This table holds the density and volume per atom of 10 crystals of space group Pmmm, calculated with PBE in VASP. Unlike the other columns, the mean atomic mass follows directly from the formula.

```
crystal  mean atomic mass (u)  density (g/cm³)  volume per atom (Å³)
BN                       12.4             3.27                  6.30
HfC4                     45.3             7.71                  9.76
TiB4                     18.2             3.05                  9.92
BAs                      42.9             4.86                 14.64
Ru                      101.1            10.88                 15.43
Hg2O                    139.1            12.58                 18.35
BP                       20.9             1.67                 20.78
Sn5As3                  102.3             6.76                 25.13
Cd                      112.4             6.77                 27.56
Na3H                     17.5             1.00                 28.96
```

The density ranges from 1.00 g/cm³ for Na3H to 12.58 g/cm³ for Hg2O. As a rule in this table, a higher mean atomic mass goes together with a higher density. BP and BN go against this. BP has the higher mean atomic mass of the two, 20.9 u compared with 12.4 u, but its density, 1.67 g/cm³, is lower than the 3.27 g/cm³ of BN. I checked why BP falls behind BN in density when its atoms are heavier. The volume per atom is 20.78 Å³ for BP and 6.30 Å³ for BN, and density is mass over volume per atom, so the extra room settles it.